Maximum zone-centre phonon frequency without LO shift and mean nearest-neighbour distance of crystals of two elements

The table lists maximum zone-centre phonon frequency without LO shift and mean nearest-neighbour distance for 13 crystals of two elements, calculated with r2SCAN in the unnamed plane-wave code.

```
crystal            max. phonon at Γ, no LO shift (cm⁻¹)  mean nearest-neighbour distance (Å)
HgSe (wurtzite)                                   174.3                                2.676
Cu3N (ReO3 type)                                  667.9                                1.893
Mg2C3 (Pnnm)                                     1753.2                                1.671
LaAl2 (P6/mmm)                                    336.2                                2.890
ThBi (CsCl type)                                   95.6                                3.411
Y2O3 (R3m)                                        579.7                                2.209
Ge3C (C2/m)                                       848.0                                1.936
MoP (WC type)                                     409.3                                2.453
GeN2 (Pa-3)                                       983.7                                1.639
MnN (zinc blende)                                 529.2                                1.829
PtTe2 (CdI2 type)                                 167.8                                2.706
YIr5 (P6/mmm)                                     213.8                                2.697
GdAg (CsCl type)                                  107.3                                3.161
```

As a rule, though not without exceptions, the maximum zone-centre phonon frequency without LO shift is lower for crystals whose mean nearest-neighbour distance is larger. The tendency does not hold for LaAl2 and HgSe. Although the mean nearest-neighbour distance of LaAl2 is larger (2.890 Å compared with 2.676 Å), its maximum zone-centre phonon frequency without LO shift of 336.2 cm⁻¹ is higher than the 174.3 cm⁻¹ of HgSe. Of all the entries, Mg2C3 reaches the highest maximum zone-centre phonon frequency without LO shift and ThBi the lowest, with 1753.2 cm⁻¹ and 95.6 cm⁻¹ respectively.